Values of band gap and maximum atomic spin moment are given for 11 crystals of four elements. They were obtained from HSEsol calculations run in the unnamed plane-wave code. Structures: relaxed with r2SCAN prior to these calculations.

\begin{tabular}{lrrr}
\hline
crystal & structure & band gap (eV) & max. spin moment of an atom (μB) \\
\hline
LaMnBiO & P4/nmm & 1.027 & 4.36 \\
LaMnSbO & P4/nmm & 1.210 & 4.27 \\
Ba3Nb2MnO9 & P-3m1 & 2.572 & 4.22 \\
LaMnPO & P4/nmm & 1.780 & 3.97 \\
TiNbCr2O8 & Cmmm & 0.000 & 2.16 \\
V2GeO4F2 & Pnma & 2.566 & 1.52 \\
Ba2ZrRuO6 & P4/mmm & 0.000 & 1.19 \\
TiNbRu2O8 & Cmmm & 0.000 & 0.94 \\
Ni2GeO4F2 & Pnma & 2.067 & 0.88 \\
HfTi2VO8 & Pm & 2.711 & 0.78 \\
HfTi2WO8 & Cmmm & 0.000 & 0.60 \\
\hline
\end{tabular}

Although LaMnSbO and Ba3Nb2MnO9 nearly agree in maximum atomic spin moment, at 4.27 μB and 4.22 μB, their values of band gap are distinct: 1.210 eV and 2.572 eV. The data show no systematic dependence of band gap on maximum atomic spin moment.